In this table you will find 7 crystals with the rock-salt structure that contain oxygen. I computed their lattice parameter a and elastic constant C44 with optPBE-vdW, running VASP.

```
crystal	a (Å)	C44 (GPa)
BeO	3.66	296.33
MgO	4.24	146.31
CdO	4.79	46.18
CaO	4.84	74.40
SrO	5.21	53.37
PbO	5.28	31.26
BaO	5.58	34.75
```

Where the elastic constant C44 is higher, the lattice parameter a is mostly smaller. Compare CaO and CdO. The elastic constant C44 is 74.40 GPa for CaO and 46.18 GPa for CdO, the lattice parameter a 4.84 Å and 4.79 Å. Here the crystal with the higher elastic constant C44 has the larger lattice parameter a, contrary to the trend. The elastic constant C44 ranges from 31.26 GPa for PbO up to 296.33 GPa for BeO.